Bulk modulus and band gap across crystals of three elements

Let's look at 6 crystals of three elements. We use GPAW with PBEsol to calculate their bulk modulus and band gap, and the table sums them up.

```
crystal,structure,bulk modulus (GPa),band gap (eV)
Al3GaFe2,C2,158.26,0.178
ScAlSb2,P4/mmm,67.45,0.000
NbCoGe,half-Heusler,198.94,1.086
CdSnSb2,I-42d,44.00,0.000
Ti2N2O,I4/mmm,180.11,0.572
LiGa2Au,Heusler,81.53,0.000
```

When the band gap goes up, the bulk modulus mostly goes up with it.